### Crystals of space group Pm that contain tellurium and their formation energy and band gap

This page gathers formation energy and band gap for 10 crystals of space group Pm that contain tellurium. None of these numbers are measured. They come from PBEsol calculations run in GPAW. The mean atomic mass in the table is not a calculated result. It follows directly from the formula. With PBEsol, calculated band gaps tend to come out smaller than measured ones. Keep in mind that not every crystal listed here has necessarily been made. Some are known only from calculations, and these calculations cannot show whether they can be made.

| crystal | formation energy (eV/atom) | mean atomic mass (u) | band gap (eV) |
|---|---|---|---|
| Pb8Te3SeS4 | -0.461 | 140.48 | 0.20 |
| MgCd2HgTe4 | -0.432 | 120.01 | 0.64 |
| Ga2Tl2Te2SeS | -0.430 | 114.30 | 0.23 |
| MgZn7Cd2Te10 | -0.422 | 99.14 | 0.96 |
| ZrCu2PbTe4 | -0.373 | 116.99 | 0.00 |
| Cd2Hg2TeSe3 | -0.358 | 123.81 | 0.00 |
| TaWTe3Se | -0.314 | 137.76 | 0.00 |
| PtSn3Te2Se3S3 | -0.313 | 94.96 | 0.00 |
| MgGeTe3 | -0.260 | 95.95 | 0.19 |
| ScRh6Te2C2 | -0.140 | 85.60 | 0.00 |

Averaged over the 3 crystals that contain magnesium, the band gap is 0.60 eV, compared with 0.06 eV for the rest. On the whole, a larger band gap goes with a lower formation energy in this table. Expect some exceptions. An example that breaks the pattern: MgZn7Cd2Te10 (band gap 0.96 eV, formation energy -0.422 eV/atom) and Pb8Te3SeS4 (band gap 0.20 eV, formation energy -0.461 eV/atom). Although the band gap of MgZn7Cd2Te10 is larger, its formation energy is higher.